# Point defects in crystals that contain rubidium: distance to the site's neighbours, gap between filled and empty levels and substitution energy

14 point defects in crystals that contain rubidium were calculated with r2SCAN in VASP 6.6.1. The table gives their distance to the site's neighbours, gap between filled and empty levels and substitution energy.

| crystal | crystal structure | defect | mean distance to neighbours (Å) | gap between filled and empty levels (eV) | substitution energy (eV) |
|---|---|---|---|---|---|
| RbMgBO3 | P6_3/mmc | Zn-doped, cell of 36 atoms | 1.843 | 0.000 | 5.0 |
| RbCdF3 | cubic perovskite | Ag-doped, cell of 35 atoms | 2.211 | 0.000 | 3.7 |
| Rb3Cr2Cl9 | P6_3/mmc | Re-doped, cell of 28 atoms | 2.399 | 0.458 | 3.6 |
| Rb2NaYF6 | Fm-3m | Zr-doped, cell of 40 atoms | 2.121 | 0.000 | 3.2 |
| RbKIBr | P4/mmm | Se-doped, cell of 32 atoms | 3.434 | 0.797 | 2.4 |
| CsRbSnI6 | F-43m | Ga-doped, cell of 36 atoms | 2.796 | 0.000 | 0.9 |
| RbBr | rock salt | I-doped, cell of 32 atoms | 3.578 | 4.700 | 0.6 |
| RbLaS2 | R-3m | Lu-doped, cell of 28 atoms | 2.759 | 2.937 | 0.5 |
| Rb2TeBr6 | Fm-3m | K-doped, cell of 36 atoms | 3.817 | 2.135 | 0.2 |
| RbScCdN2 | P-4m2 | Cs-doped, cell of 30 atoms | 3.230 | 0.645 | 0.0 |
| RbZn4As3 | P4/mmm | Cs-doped, cell of 32 atoms | 3.974 | 0.243 | -0.1 |
| RbSn2AsBr2 | P-6m2 | Cl-doped, cell of 24 atoms | 3.273 | 0.194 | -0.3 |
| Rb2PtCl4 | P4/mmm | Bi-doped, cell of 28 atoms | 2.722 | 1.303 | -0.5 |
| Rb2SnBr6 | Fm-3m | Ba-doped, cell of 36 atoms | 3.653 | 0.000 | -1.8 |

The substitution energy ranges from -1.8 eV for Ba-doped Rb2SnBr6 to 5.0 eV for Zn-doped RbMgBO3. A larger distance to the site's neighbours tends to go with a lower substitution energy in this set. Counterexample: I-doped RbBr, distance to the site's neighbours 3.578 Å, substitution energy 0.6 eV, against Bi-doped Rb2PtCl4, distance to the site's neighbours 2.722 Å, substitution energy -0.5 eV. The distance to the site's neighbours is larger for I-doped RbBr, the substitution energy higher. Averaged over the 3 crystals that contain tin, the substitution energy is -0.4 eV. The remaining entries average 1.7 eV. Defect energies are for neutral defects, with atoms exchanged with the pure elements.